Degrees of spin polarisation near the Fermi level of crystals that contain nickel

Values of degrees of spin polarisation near the Fermi level for 10 crystals that contain nickel are given below. They were calculated with GPAW at the MS2 level. All structures had first been relaxed using PBEsol. The mean atomic mass is not a calculated result. It follows from the formula.

\begin{tabular}{lrrr}
\hline
crystal & structure & mean atomic mass (u) & degree of spin polarisation (\%) \\
\hline
VNiSi & half-Heusler & 45.9 & 84.43 \\
Fe2NiSi & F-43m & 49.6 & 23.07 \\
Fe3Ni & Cu3Au type & 56.6 & 1.42 \\
Fe2CoNi & P-6m2 & 57.3 & 66.60 \\
CoNi3 & Cu3Au type & 58.8 & 50.83 \\
CoNi3 & Cmmm & 58.8 & 9.82 \\
CoNiCu2 & P4mm & 61.2 & 45.31 \\
CoNiCu2 & Pmmm & 61.2 & 51.67 \\
CeNiAs & P6\_3/mmc & 91.2 & 56.88 \\
FeCoNiPt & Pmmm & 92.1 & 8.55 \\
\hline
\end{tabular}

For these crystals, the mean atomic mass and the degree of spin polarisation near the Fermi level appear unrelated. The degree of spin polarisation near the Fermi level ranges from 1.42 % for Fe3Ni to 84.43 % for VNiSi.